# Crystals that contain silicon: mean nearest-neighbour distance and formation energy

Below you'll find the mean nearest-neighbour distance and formation energy of 20 crystals that contain silicon. Everything was calculated in SIESTA at the LDA level. Just to be clear, the mean atomic mass comes from the formula, not from the calculations. One caveat: whether all of these crystals can be made is not something this kind of calculation shows, and some exist only on paper.

```
crystal     structure  mean atomic mass (u)  mean nearest-neighbour distance (Å)  formation energy (eV/atom)
NbSiSnC          P3m1                 62.93                               2.2527                      0.4843
Si3Ge3P8           Pm                 39.28                               2.2725                      0.1607
SiGe6Pb          Amm2                 83.88                               2.4843                      0.1375
Si2Sn        I4_1/amd                 58.29                               2.4490                      0.1345
Si2GeC2            Cm                 30.56                               1.9425                      0.1256
SiGe7            P3m1                 67.06                               2.4231                      0.0106
SiSbCl           P3m1                 61.77                               2.6729                     -0.1215
RuSi2        fluorite                 52.41                               2.4337                     -0.2507
ZrVSiGe          Pmm2                 60.72                               2.6301                     -0.3794
VW2MoSi8         P2/m                 61.60                               2.5485                     -0.5022
Co2PdSi6         Immm                 43.64                               2.3110                     -0.5099
CoNiPtSi6        Imm2                 53.47                               2.3161                     -0.5106
CoNi3Si3Ge         Pm                 48.99                               2.2611                     -0.5546
Ti3VSi8          Amm2                 34.94                               2.4575                     -0.6061
Hf2TiNiSi4         Pm                 71.98                               2.4226                     -0.6315
Ti3NiSi4           Pm                 39.33                               2.4121                     -0.6464
SiPN3            Amm2                 20.22                               1.6620                     -1.1194
HfZn4SiO8         I-4                 42.58                               1.8191                     -2.3933
Si3GeO8          P3m1                 23.74                               1.6134                     -2.5756
VSiO4          I4_1md                 23.84                               1.7730                     -3.0175
```

In most cases, a crystal with a higher mean atomic mass also has a larger mean nearest-neighbour distance. One exception is NbSiSnC against Ti3VSi8: NbSiSnC has the higher mean atomic mass (62.93 u versus 34.94 u), but its mean nearest-neighbour distance is smaller, 2.2527 Å versus 2.4575 Å.